The table lists the mean nearest-neighbour distance and density of 16 elemental crystals. All values were calculated with PBE+D2 in Quantum ESPRESSO 7.5.

```
crystal  structure  mean nearest-neighbour distance (Å)  density (g/cm³)
C          diamond                                1.543              3.5
Ru             hcp                                2.632             12.6
Se            Pbam                                2.591              5.9
Tc             hcp                                2.684             11.6
Co             fcc                                2.453              9.4
Si            Cmcm                                2.334              2.2
Si         diamond                                2.343              2.4
Ge         diamond                                2.441              5.4
Te          P3_221                                2.914              6.6
C             R-3m                                1.422              2.3
Se            C2/m                                2.663              5.9
Sn             fcc                                3.468              6.7
Te            C2/m                                3.125              6.8
Ag        P6_3/mmc                                2.917             10.2
Sn             hcp                                3.409              6.8
Te          P3_121                                2.914              6.6
```

Sn (fcc) has the largest mean nearest-neighbour distance in the table, 3.468 Å. C (R-3m) has the smallest mean nearest-neighbour distance, 1.422 Å. Sorting by mean nearest-neighbour distance roughly sorts by density too. Crystals with a larger mean nearest-neighbour distance mostly have a higher density. Compare Sn (fcc) and Ru. Sn (fcc) has the larger mean nearest-neighbour distance, 3.468 Å against 2.632 Å. But its density is lower, 6.7 g/cm³ against 12.6 g/cm³.